The values in this table are effective electron mass, Grüneisen parameter, entropy at 298 K and linear thermal expansion coefficient at 300 K for 11 crystals of two elements, calculated in VASP 6.6.1 at the PBEsol level.

| crystal | structure | electron mass (mₑ) | Grüneisen parameter at 300 K | entropy at 298 K (J/(K·mol of atoms)) | linear thermal expansion at 300 K (×10⁻⁶/K) |
|---|---|---|---|---|---|
| FeS2 | Pnnm | 1.438 | 1.46 | 17 | 7.2 |
| SnO2 | I4_1/amd | 0.214 | 0.60 | 19 | 3.0 |
| In2O3 | R-3c | 0.155 | 1.16 | 21 | 6.2 |
| SiGe | P-6m2 | 0.306 | 0.55 | 26 | 3.8 |
| GaP | wurtzite | 0.176 | 0.67 | 26 | 4.8 |
| SiGe | Imm2 | 0.255 | 0.52 | 26 | 3.7 |
| RuSe2 | Pnnm | 0.503 | 1.48 | 27 | 7.0 |
| RbF | rock salt | 0.465 | 1.63 | 40 | 33.4 |
| SrSe | rock salt | 0.369 | 1.46 | 41 | 14.4 |
| K2Te | antifluorite | 0.293 | 1.29 | 48 | 27.6 |
| CsCl | CsCl type | 0.449 | 2.28 | 51 | 49.3 |

FeS2 has the largest effective electron mass, at 1.438 mₑ, while In2O3 has the smallest, at 0.155 mₑ. In most cases, a crystal whose effective electron mass is larger also has a Grüneisen parameter that is larger.

The trend does not hold everywhere. FeS2 has a larger effective electron mass than CsCl (1.438 mₑ vs. 0.449 mₑ), and still its Grüneisen parameter (1.46) is smaller than that of CsCl (2.28). In2O3 and SiGe (P-6m2) break the pattern as well. Although SiGe (P-6m2) has the larger effective electron mass (0.306 mₑ, compared with 0.155 mₑ for In2O3), its Grüneisen parameter of 0.55 is smaller than the 1.16 of In2O3.